The table below lists the densities of 9 crystals of two elements, calculated with PBE+TS in VASP. From the formula alone follows the mean atomic mass, so this column is not a calculated result.

```json
[
  {"crystal": "TaN", "structure": "NiAs type", "density (g/cm³)": 15.1, "mean atomic mass (u)": 97.5},
  {"crystal": "TaS2", "structure": "P6_3/mmc", "density (g/cm³)": 7.3, "mean atomic mass (u)": 81.7},
  {"crystal": "MoSe2", "structure": "P6_3/mmc", "density (g/cm³)": 7.0, "mean atomic mass (u)": 84.6},
  {"crystal": "CoO", "structure": "WC type", "density (g/cm³)": 6.8, "mean atomic mass (u)": 37.5},
  {"crystal": "ScGa3", "structure": "Cu3Au type", "density (g/cm³)": 6.8, "mean atomic mass (u)": 63.5},
  {"crystal": "YSb", "structure": "rock salt", "density (g/cm³)": 6.0, "mean atomic mass (u)": 105.3},
  {"crystal": "Mg3Sb2", "structure": "P-3m1", "density (g/cm³)": 4.2, "mean atomic mass (u)": 63.3},
  {"crystal": "TiAl", "structure": "CsCl type", "density (g/cm³)": 4.2, "mean atomic mass (u)": 37.4},
  {"crystal": "AlCl", "structure": "rock salt", "density (g/cm³)": 1.9, "mean atomic mass (u)": 31.2}
]
```

Where the mean atomic mass is higher, the density is in most cases higher too. One case against the tendency: YSb, with a higher mean atomic mass than TaS2 (105.3 u against 81.7 u), has a density of 6.0 g/cm³, which is lower than the 7.3 g/cm³ of TaS2. Although its atoms are heavier, YSb is the less dense of the two because they take up more room, 29.1 Å³ per atom against 18.5 Å³ for TaS2. For density, the extremes are TaN with 15.1 g/cm³ and AlCl with 1.9 g/cm³.